## Films with (010) faces: electron affinity, band gap and ionisation energy

The table below lists the electron affinity, band gap and ionisation energy of 7 films with (010) faces, all calculated with PBEsol in PySCF. The geometries used here come from an earlier relaxation with PBE.

```
crystal              crystal structure                     film  electron affinity (eV)  band gap (eV)  ionisation energy (eV)
BiSeI(010)                        Pnma                    4.2 Å                    3.98          1.971                     5.9
Cd3Te2Se(010)                     Imm2                   20.6 Å                    4.45          0.806                     5.3
SnS(010)                          Pnma                    6.0 Å                    4.35          0.900                     5.3
Al5SbAs3P(010)                    Imm2                    8.2 Å                    4.21          0.676                     4.9
Cs3RbAg2Au6Se6(010)                  –  11 Å, Ag at the surface                    3.64          0.916                     4.6
Pb5Se4S(010)                      Immm                   12.4 Å                    3.56          0.993                     4.6
CsRbAu2Se2(010)                      –  11 Å, Rb at the surface                    2.61          1.410                     4.0
```

Of the crystals listed, Cd3Te2Se(010) has the largest electron affinity, at 4.45 eV, whilst CsRbAu2Se2(010) has the smallest, at 2.61 eV. Taken across the table, the crystals with the larger electron affinity mostly show the higher ionisation energy too. Compare Cd3Te2Se(010) and BiSeI(010). Although Cd3Te2Se(010) has the larger electron affinity (4.45 eV, with 3.98 eV for BiSeI(010)), its ionisation energy is lower, at 5.3 eV against 5.9 eV.